**Calculated mean nearest-neighbour distance and density of states near the Fermi level for films with (100) faces that contain silicon**

I calculated the mean nearest-neighbour distance and density of states near the Fermi level for 11 films with (100) faces that contain silicon with PBE, using VASP, and put the results in the table below.

| crystal | crystal structure | film | mean nearest-neighbour distance (Å) | DOS within 0.2 eV of the Fermi level (states/eV per atom) |
|---|---|---|---|---|
| TaWSi4(100) | Cmmm | 4.6 Å | 2.58 | 0.873 |
| Hf2TiVSi4(100) | – | 7 Å, V at the surface | 2.49 | 0.646 |
| TiSi(100) | – | 10 Å, Si at the surface | 2.46 | 0.582 |
| CaNi2Si2(100) | I4/mmm | 8.0 Å | 2.41 | 0.587 |
| TiNiSi(100) | P4/nmm | 7.2 Å | 2.40 | 1.069 |
| PdPtSi2(100) | Pmn2_1 | 5.4 Å | 2.40 | 0.413 |
| Co2PdRuSi4(100) | – | 9 Å, Pd at the surface | 2.34 | 0.627 |
| CoNi2Si6(100) | I4/mmm | 7.6 Å | 2.32 | 0.280 |
| HfCoNiSi2(100) | I-4m2 | 7.5 Å | 2.32 | 0.783 |
| CoNiSi4(100) | P4/nmm | 5.7 Å | 2.31 | 0.511 |
| ScNi2Si2(100) | I4/mmm | 3.8 Å | 2.31 | 0.705 |

As far as this table goes, the mean nearest-neighbour distance doesn't follow the density of states near the Fermi level in any consistent way.